For 12 crystals that contain nitrogen I computed the band gaps using rev-vdW-DF2 as implemented in VASP. The values are collected below. The crystal structures were relaxed beforehand with PBEsol, not with the method used here. Mean atomic masses follow from the formulas and are given here only for comparison.

```
crystal     structure  band gap (eV)  mean atomic mass (u)
TiSiN2O            Cc           2.49                 23.99
ScAlN2          P-6m2           1.75                 24.99
ScAlN2           R-3m           0.76                 24.99
Al2GaN3        I4/mmm           2.55                 27.62
YAl2N3         Cmc2_1           2.28                 30.82
Ca12As3PN4         Pm           0.88                 39.64
Ca3AsN           Pnma           0.79                 41.83
HfSiGeN4           Cm           0.41                 47.89
Zr3CN2          P-3m1           0.00                 52.28
ZrN         rock salt           0.00                 52.62
Zr2Hf2TiN5       R-3m           0.00                 65.73
Hf2N             Pnnm           0.00                123.66
```

There is a tendency for the band gap to be smaller in crystals whose mean atomic mass is higher, but it does not hold for every pair. An exception I find is YAl2N3, whose mean atomic mass (30.82 u) is higher than that of ScAlN2 (R-3m) (24.99 u) while its band gap (2.28 eV) is larger than that of ScAlN2 (R-3m) (0.76 eV). The 3 crystals that contain zirconium have a mean band gap of 0.00 eV, the others one of 1.32 eV.